Table: outward shift of the neighbours and maximum gap near the Fermi level for point defects in crystals that contain cadmium

The table below gives the outward shift of the neighbours and maximum gap near the Fermi level of 15 point defects in crystals that contain cadmium, all calculated with r2SCAN in VASP 6.6.1.

| crystal | crystal structure | defect | mean outward shift of neighbours (Å) | max. gap near the Fermi level (eV) |
|---|---|---|---|---|
| MgZnCd4S6 | P3m1 | S vacancy (site 2 of 6), cell of 35 atoms | −0.452 | 2.067 |
| BeCd3Se2S2 | P3m1 | S vacancy (next to 4 Cd), cell of 31 atoms | −0.360 | 1.200 |
| Mg5ZnCdSe7 | Imm2 | Se vacancy (site 2 of 7), cell of 27 atoms | −0.260 | 1.200 |
| Zn3CdSeS3 | P3m1 | Se vacancy, cell of 31 atoms | −0.257 | 1.848 |
| ZnCdHgTe3 | P3m1 | Cd vacancy, cell of 23 atoms | −0.252 | 0.738 |
| Cd6TeSe5 | Cm | Se vacancy (site 3 of 5), cell of 23 atoms | −0.207 | 1.187 |
| ZnCd3Se4 | P-43m | Zn-on-Cd antisite, cell of 32 atoms | −0.162 | 1.161 |
| Cd2AsP3 | C2 | P-on-Cd antisite, cell of 24 atoms | −0.038 | 0.360 |
| Mg3Zn2CdO6 | P3m1 | Zn-on-Mg antisite (site 2 of 3), cell of 36 atoms | 0.012 | 1.367 |
| MgCdS2 | P3m1 | Mg vacancy, cell of 35 atoms | 0.066 | 2.375 |
| ZnCd5Se4S2 | P3m1 | Se-on-S antisite (site 2 of 2), cell of 36 atoms | 0.085 | 1.154 |
| Zn2CdTe3 | P3m1 | Cd-on-Zn antisite (site 1 of 2), cell of 24 atoms | 0.131 | 1.373 |
| Cd3HgSeS3 | P3m1 | S-on-Hg antisite, cell of 32 atoms | 0.133 | 0.884 |
| Mg4ZnCdO6 | Cm | Mg vacancy (site 1 of 4), cell of 35 atoms | 0.264 | 2.185 |
| Be3Cd3SeS5 | P3m1 | S vacancy (site 3 of 5), cell of 35 atoms | 0.289 | 0.887 |

Of the crystals in the table, the Mg vacancy in MgCdS2 has the largest maximum gap near the Fermi level, 2.375 eV, and the P-on-Cd antisite in Cd2AsP3 the smallest maximum gap near the Fermi level, 0.360 eV. The outward shift of the neighbours does not follow the maximum gap near the Fermi level in any clear way in this set. Of the crystals, 5 contain magnesium. Their mean maximum gap near the Fermi level is 1.839 eV, that of the others 1.079 eV.